This entry gives the calculated Debye temperature, longitudinal speed of sound and formation energy for 12 crystals that contain carbon, obtained with PET-MAD-S 1.6 in UPET.

| crystal | structure | elastic Debye temperature (K) | longitudinal speed of sound (km/s) | formation energy (eV/atom) |
|---|---|---|---|---|
| GaIn3Tl4C6 | Pm | 254.55 | 3.835 | 1.18 |
| TaRuWC | P-6m2 | 398.12 | 5.413 | −0.24 |
| Ta3VC2 | P3m1 | 417.92 | 5.429 | −0.66 |
| Ta2Mo2CN | P2/m | 368.24 | 5.469 | −0.55 |
| Hf2Nb2CN3 | R-3m | 513.44 | 6.196 | −1.39 |
| Ta2Nb2CN3 | Cmmm | 506.47 | 6.343 | −1.07 |
| ZrHfCN | P-6m2 | 538.70 | 6.356 | −1.42 |
| TaSiC2 | P-4m2 | 476.48 | 6.379 | −0.01 |
| Zr4Hf4C3N5 | Cm | 557.85 | 6.420 | −1.69 |
| Si2SnC | P31m | 502.05 | 6.731 | 0.36 |
| Zr3CN2 | P-3m1 | 655.80 | 7.708 | −1.72 |
| SiGeC6 | P-4m2 | 1231.80 | 11.941 | 0.62 |

At 1231.80 K, the Debye temperature of SiGeC6 is the highest in the table. The lowest Debye temperature belongs to GaIn3Tl4C6, with 254.55 K. Crystals with a higher Debye temperature tend to have a higher longitudinal speed of sound as well, though not in every case. One exception involves Hf2Nb2CN3 and TaSiC2. The Debye temperature of Hf2Nb2CN3 (513.44 K) exceeds that of TaSiC2 (476.48 K), while its longitudinal speed of sound (6.196 km/s) is lower than that of TaSiC2 (6.379 km/s). Averaged over the 3 crystals that contain silicon, the Debye temperature is 736.78 K. The remaining crystals average 467.90 K. These calculations say nothing about whether every crystal listed here can be made, and some are known only on paper.